### Calculated electronic permittivity, static permittivity and volume per atom of crystals that contain magnesium

This brief records the electronic permittivity, static permittivity and volume per atom calculated for 7 crystals that contain magnesium. All values came from PBE+D3(BJ) calculations run in VASP.

| crystal | electronic relative permittivity | static relative permittivity | volume per atom (Å³) |
|---|---|---|---|
| Mg3CdO4 (P-43m) | 3.6 | 6.73 | 12.9 |
| MgZnI4 (P2/m) | 5.1 | 11.81 | 32.4 |
| MgZnBr4 (P2/m) | 3.9 | 8.54 | 25.7 |
| MgZnCl4 (P2/m) | 3.2 | 7.36 | 21.6 |
| Mg2Br3Cl (P2/m) | 3.3 | 5.99 | 25.4 |
| Mg2BrCl3 (Cm) | 3.0 | 5.60 | 23.3 |
| CaMgHN (I4_1md) | 6.1 | 29.98 | 13.0 |

CaMgHN had the highest static permittivity, at 29.98, and Mg2BrCl3 the lowest, at 5.60. Crystals with a higher static permittivity mostly had a higher electronic permittivity as well.

MgZnCl4 and Mg3CdO4 went against this tendency. MgZnCl4 had the higher static permittivity (7.36 against 6.73), yet its electronic permittivity (3.2) was lower than that of Mg3CdO4 (3.6). The series MgZnCl4 7.36, MgZnBr4 8.54, MgZnI4 11.81 differed in one element only, taken down a group, and the static permittivity grew at each step.